# Calculated volume per atom, elastic constant C33, elastic constant C12 and elastic constant C13 of crystals of four elements

Below are the volume per atom, elastic constant C33, elastic constant C12 and elastic constant C13 of 13 crystals of four elements. The values are results of SevenNet-0 calculations carried out with SevenNet. These results do not indicate whether every listed crystal can be made. Some of the crystals exist only on paper.

```
crystal              volume per atom (Å³)  C33 (GPa)  C12 (GPa)  C13 (GPa)
ZrPbS2F2 (P4mm)                      17.4       12.9         22      15.65
Ca2PdCl2O2 (I4/mmm)                  17.4       69.8         70      37.84
Cs2CaV4O12 (P4/mmm)                  18.6       70.8         25      25.23
Mg8As4Br3Cl (R-3m)                   22.7       76.2         43      20.56
GaFeSb2O6 (R3)                       13.1       82.7         63      -6.95
MgCu2SeS2 (P3m1)                     20.5       88.7         53      48.97
SrY2B2O7 (R32)                       18.7       96.7         52      45.33
ScRuBi2O6 (R3)                       13.4       96.9         92      61.24
SnPb3Te3Se (P4/mmm)                  33.5      102.1         41      10.77
HfSnSO2 (P4/mmm)                     17.1      190.9        107      41.48
Ti4CrFe2Ir (R3m)                     13.7      222.8        194     187.28
Zr2NbSiO8 (I-4)                      11.0      263.4        274     118.83
NbMoSiC (P-6m2)                      13.6      270.2        193     213.69
```

A larger volume per atom usually goes together with a lower elastic constant C12 in this table. MgCu2SeS2 has a larger volume per atom than ZrPbS2F2 (20.5 Å³ against 17.4 Å³), but its elastic constant C12 is higher (53 GPa against 22 GPa). The volume per atom of ScRuBi2O6 is 13.4 Å³ and that of NbMoSiC is 13.6 Å³, almost equal. Their elastic constants C12 differ clearly, 92 GPa against 193 GPa. Of all crystals in the table, SnPb3Te3Se has the largest volume per atom, at 33.5 Å³. Zr2NbSiO8 has the smallest, at 11.0 Å³.